Please find below the maximum atomic spin moment and gap between filled and empty levels of 12 point defects in crystals that contain indium, which I calculated with HSE06 in the unnamed plane-wave code. The structures were not relaxed in these calculations but had been relaxed with r2SCAN before.

| crystal | crystal structure | defect | max. spin moment of an atom (μB) | gap between filled and empty levels (eV) |
|---|---|---|---|---|
| InS | Pnnm | Mn-doped, cell of 32 atoms | 4.27 | 0.70 |
| InP | zinc blende | Co-doped, cell of 32 atoms | 2.29 | 0.00 |
| GaIn3P4 | Cm | Ti-doped, cell of 32 atoms | 0.75 | 1.24 |
| Ba3In2SeO5 | P4/mmm | P-doped, cell of 44 atoms | 0.75 | 0.00 |
| Sc2GaInO6 | R3 | Sc vacancy (site 1 of 2), cell of 39 atoms | 0.73 | 1.49 |
| TaInO4 | P2/c | In vacancy, cell of 23 atoms | 0.68 | 2.02 |
| Al2GaInO6 | R3 | In vacancy, cell of 39 atoms | 0.67 | 1.53 |
| InAlN2 | R3m | In vacancy, cell of 27 atoms | 0.61 | 1.26 |
| YSc2In2N5 | Imm2 | C-doped, cell of 30 atoms | 0.50 | 0.69 |
| Ga3InCu4O8 | P2/m | 12.5% Pd | 0.43 | 1.14 |
| InGaZnO4 | R3m | P-doped, cell of 28 atoms | 0.30 | 0.00 |
| MgAlInSe4 | I-4 | Ge-doped, cell of 56 atoms | 0.15 | 0.65 |

As far as this table shows, the maximum atomic spin moment gives no clear indication of the gap between filled and empty levels.